The table below lists maximum atomic spin moment and band gap for 10 crystals that contain fluorine, all calculated with r2SCAN in the unnamed plane-wave code. Before these calculations, the structures were relaxed with a different method, PBE.

```json
[
  {"crystal": "Cs2NaMoF6 (Fm-3m)", "max. spin moment of an atom (μB)": 1.75, "band gap (eV)": 3.082},
  {"crystal": "NiF2 (rutile)", "max. spin moment of an atom (μB)": 1.72, "band gap (eV)": 3.002},
  {"crystal": "ZnCdCu2F8 (I422)", "max. spin moment of an atom (μB)": 0.77, "band gap (eV)": 1.956},
  {"crystal": "FeF3 (R-3c)", "max. spin moment of an atom (μB)": 4.10, "band gap (eV)": 1.517},
  {"crystal": "Mo2F5 (C2/c)", "max. spin moment of an atom (μB)": 2.12, "band gap (eV)": 1.404},
  {"crystal": "FeF2 (rutile)", "max. spin moment of an atom (μB)": 3.41, "band gap (eV)": 1.268},
  {"crystal": "Cr2F5 (C2/c)", "max. spin moment of an atom (μB)": 3.04, "band gap (eV)": 0.705},
  {"crystal": "AlInCu2F8 (Immm)", "max. spin moment of an atom (μB)": 0.05, "band gap (eV)": 0.000},
  {"crystal": "FeCuPt2F12 (P-1)", "max. spin moment of an atom (μB)": 3.90, "band gap (eV)": 0.000},
  {"crystal": "Cs4PtRuF12 (P-3m1)", "max. spin moment of an atom (μB)": 1.20, "band gap (eV)": 0.000}
]
```

We could not find any clear link between maximum atomic spin moment and band gap in these results. The maximum atomic spin moment is largest for FeF3, at 4.10 μB, and smallest for AlInCu2F8, at 0.05 μB.